## Calculated density, mean nearest-neighbour distance and effective electron mass of crystals of space group Im-3m

Below you will find 9 crystals of space group Im-3m, together with their density, mean nearest-neighbour distance and effective electron mass. These numbers were calculated using Quantum ESPRESSO 7.5 and PBEsol. The mean atomic mass in the table is not a result of the calculations. It follows directly from the chemical formula.

\begin{tabular}{lrrrr}
\hline
crystal & density (g/cm³) & mean nearest-neighbour distance (Å) & mean atomic mass (u) & electron mass (mₑ) \\
\hline
Cs3RbI4 & 4.607 & 3.8720 & 124 & 0.33 \\
Cs4I3Br & 4.681 & 3.8519 & 124 & 0.29 \\
Cs4IBr3 & 4.635 & 3.7385 & 112 & 0.30 \\
Cs3RbCl4 & 3.981 & 3.4871 & 78 & 0.38 \\
CsRb3Cl4 & 3.606 & 3.4118 & 66 & 0.36 \\
Li3AgF4 & 4.146 & 2.3700 & 26 & 0.53 \\
La3YAl4O12 & 6.332 & 2.0303 & 40 & 0.50 \\
LaY3Al4O12 & 5.765 & 2.0028 & 35 & 0.47 \\
LiMg4B3N6 & 2.526 & 1.6670 & 16 & 0.29 \\
\hline
\end{tabular}

Broadly speaking, where the mean nearest-neighbour distance is larger, the mean atomic mass is higher as well. Compared with La3YAl4O12, Li3AgF4 has the larger mean nearest-neighbour distance (2.3700 Å against 2.0303 Å), yet its mean atomic mass of 26 u is lower than the 40 u of La3YAl4O12.